### The product of resistivity and mean free path, elastic constant C12 and c-axis Drude plasma energy of crystals of space group P4mm that contain copper

This section collects the product of resistivity and mean free path, elastic constant C12 and c-axis Drude plasma energy of 8 crystals of space group P4mm that contain copper. Every value was obtained from PBEsol calculations carried out in the unnamed code.

```
crystal   resistivity × mean free path (×10⁻¹⁶ Ω m²)  C12 (GPa)  c-axis Drude plasma energy (eV)
TiCoCu2                                         14.9        202                            2.065
AlCu2Ag                                          8.3        129                            8.091
NbCuRhRu                                        14.8        241                            3.349
CuPtIrRu                                         7.8        127                            5.070
ZrAlCuAg                                        10.2        110                            5.104
TiCuAgRu                                        21.3        175                            3.674
Ta2CuRu                                         14.5        202                            3.436
NiCu2Ag                                          8.7        111                            5.929
```

Sorting the crystals by c-axis Drude plasma energy reveals a general tendency for the elastic constant C12 to be lower where the c-axis Drude plasma energy is higher. A counterexample is provided by AlCu2Ag, whose c-axis Drude plasma energy of 8.091 eV is higher than the 5.104 eV of ZrAlCuAg, while its elastic constant C12 of 129 GPa is higher than that of ZrAlCuAg, which is 110 GPa. At 241 GPa, the elastic constant C12 of NbCuRhRu is highest among these crystals, and at 110 GPa, that of ZrAlCuAg is lowest.